Mean nearest-neighbour distance and surface energy for films with (11-20) faces

The table below lists the mean nearest-neighbour distance and surface energy of 10 films with (11-20) faces, calculated with PET-OMAD-S in UPET 0.3.1.

```
crystal	crystal structure	film	mean nearest-neighbour distance (Å)	surface energy (J/m²)
CrMo3C2N2(11-20)	P-6m2	5.6 Å	2.0012	2.72
Mg3Se2S(11-20)	P3m1	6.2 Å	2.4530	0.54
CdPt2Sn(11-20)	P-6m2	8.3 Å	2.6626	1.13
Si3Ge4C(11-20)	P3m1	9.5 Å	2.2168	0.86
GaIn2Sb3(11-20)	P3m1	6.8 Å	2.7300	0.44
TiNbC(11-20)	P3m1	4.6 Å	2.0441	2.91
TiCrC2(11-20)	R-3m	4.4 Å	1.9643	3.12
SrCuP(11-20)	P6_3/mmc	4.1 Å	2.4362	0.96
BaSi2(11-20)	P6/mmm	10.2 Å	2.7227	0.45
Al2In(11-20)	CdI2 type	4.5 Å	2.8838	0.72
```

Among these crystals, the largest mean nearest-neighbour distance belongs to Al2In(11-20), at 2.8838 Å, and the smallest to TiCrC2(11-20), at 1.9643 Å. Crystals with a larger mean nearest-neighbour distance mostly have a lower surface energy. One case against the tendency: CdPt2Sn(11-20), with a larger mean nearest-neighbour distance than Si3Ge4C(11-20) (2.6626 Å against 2.2168 Å), has a surface energy of 1.13 J/m², which is higher than the 0.86 J/m² of Si3Ge4C(11-20).